Calculated degrees of spin polarisation near the Fermi level of crystals that contain nitrogen

For 10 crystals that contain nitrogen we compute the degrees of spin polarisation near the Fermi level with SCAN in VASP 6.6.1. The table gives the values. The formula fixes the mean atomic mass, so this column is not a calculated result.

```
crystal,structure,degree of spin polarisation (%),mean atomic mass (u)
Hf2RuSiN4,Pmmm,44.77,67.77
ZrHfCrN3,I4mm,6.64,60.62
TmN,rock salt,98.42,91.47
TiVCrN3,P3m1,30.73,32.14
CrN,rock salt,61.77,33.00
Zr3VCN3,Amm2,1.17,47.33
Cr4CN3,Pm-3m,77.82,32.75
HfTiCrN3,I4mm,24.22,53.40
AlFeAsN,P3m1,67.55,42.94
Hf3VCN3,Amm2,2.29,80.06
```

TmN has the highest degree of spin polarisation near the Fermi level in the table (98.42 %), and Zr3VCN3 has the lowest degree of spin polarisation near the Fermi level (1.17 %). The mean atomic mass does not follow the degree of spin polarisation near the Fermi level in any clear way across these crystals. For the 3 crystals that contain vanadium, the mean degree of spin polarisation near the Fermi level is 11.40 %, compared with 54.46 % for the rest.

Calculations of this kind leave open whether each crystal can actually be made, and some of the crystals exist only on paper.